**Worked example: mean nearest-neighbour distance, surface energy, electron affinity and ionisation energy of films with (100) faces**

Here we look at 9 films with (100) faces. Their mean nearest-neighbour distance, surface energy, electron affinity and ionisation energy were calculated with PBE, using the unnamed code, and are collected in the table.

| crystal | crystal structure | film | mean nearest-neighbour distance (Å) | surface energy (J/m²) | electron affinity (eV) | ionisation energy (eV) |
|---|---|---|---|---|---|---|
| CsAuBr3(100) | I4/mmm | 15.9 Å | 2.7651 | 0.082 | 5.11 | 6.241 |
| B2Te5(100) | I4/m | 8.0 Å | 2.3469 | 0.147 | 4.04 | 4.924 |
| Cd5Se4S(100) | Imm2 | 4.3 Å | 2.5553 | 0.226 | 3.88 | 5.805 |
| Pb6Te2SeS3(100) | C2/m | 6.6 Å | 2.8281 | 0.422 | 4.36 | 4.432 |
| SnSiO4(100) | P-42_1m | 6.8 Å | 1.7505 | 0.756 | 5.62 | 7.678 |
| HfO2(100) | P4_2/nmc | 3.6 Å | 1.9948 | 0.820 | 2.26 | 6.229 |
| SnO2(100) | rutile | 14.5 Å | 2.0666 | 1.058 | 6.75 | 7.944 |
| ZnSiO3(100) | C2/m | 19.9 Å | 1.7989 | 1.442 | 4.97 | 6.426 |
| Al2BN3(100) | Cmc2_1 | 13.4 Å | 1.6946 | 2.577 | 2.05 | 4.915 |

As a rule, the ionisation energy and the electron affinity rise together here, although the rule need not hold for every pair. Check HfO2(100) and Pb6Te2SeS3(100) for yourself. HfO2(100) has the higher ionisation energy (6.229 eV, against 4.432 eV for Pb6Te2SeS3(100)), yet its electron affinity (2.26 eV) is smaller than that of Pb6Te2SeS3(100) (4.36 eV).